Entries: 6 crystals that contain sodium. Columns: density and minimum direct gap, as calculated with r2SCAN in VASP 6.6.1.

| crystal | structure | density (g/cm³) | minimum direct gap (eV) |
|---|---|---|---|
| Na3LuF6 | P2_1/c | 4.360 | 6.44 |
| NaLaHfSnO6 | I-4 | 7.074 | 4.83 |
| NaNbO3 | cubic perovskite | 4.428 | 2.88 |
| Na2YTe2F | Cmmm | 3.967 | 1.67 |
| CsNa2CuSe2 | P4mm | 3.517 | 0.89 |
| Na6BiP | P-6m2 | 2.931 | 0.37 |

NaLaHfSnO6 has the highest density (7.074 g/cm³), Na6BiP the lowest (2.931 g/cm³). Crystals with a higher density mostly have a larger minimum direct gap. The comparison between NaLaHfSnO6 and Na3LuF6 breaks the pattern. The density is 7.074 g/cm³ for NaLaHfSnO6 and 4.360 g/cm³ for Na3LuF6, but the minimum direct gap of NaLaHfSnO6, 4.83 eV, is smaller than the 6.44 eV found for Na3LuF6. Na3LuF6 and NaNbO3 have nearly the same density (4.360 g/cm³ and 4.428 g/cm³), but their minimum direct gap differs clearly: 6.44 eV against 2.88 eV.